Calculations with PBEsol in VASP give the band gap, formation energy and maximum zone-centre phonon frequency without LO shift for each of the 6 crystals of space group Imm2 in the table.

| crystal | band gap (eV) | formation energy (eV/atom) | max. phonon at Γ, no LO shift (cm⁻¹) |
|---|---|---|---|
| SnPb2C3 | 0.000 | 1.218 | 602 |
| SiSn | 0.000 | 0.147 | 427 |
| Al3GaInAs5 | 0.896 | -0.350 | 375 |
| Al2GaAs3 | 1.333 | -0.391 | 356 |
| Li2SnTe3 | 0.381 | -0.527 | 348 |
| GaIn2As3 | 0.000 | -0.225 | 248 |

If we take only the 3 crystals that contain tin, the mean band gap is 0.127 eV. The crystals outside this group give a mean of 0.743 eV. Crystals with a higher formation energy tend to have a smaller band gap, though not without exception. The trend does not hold for Al3GaInAs5 and Li2SnTe3. Although Al3GaInAs5 has the higher formation energy, -0.350 eV/atom compared with -0.527 eV/atom, its band gap of 0.896 eV is larger than that of Li2SnTe3, 0.381 eV.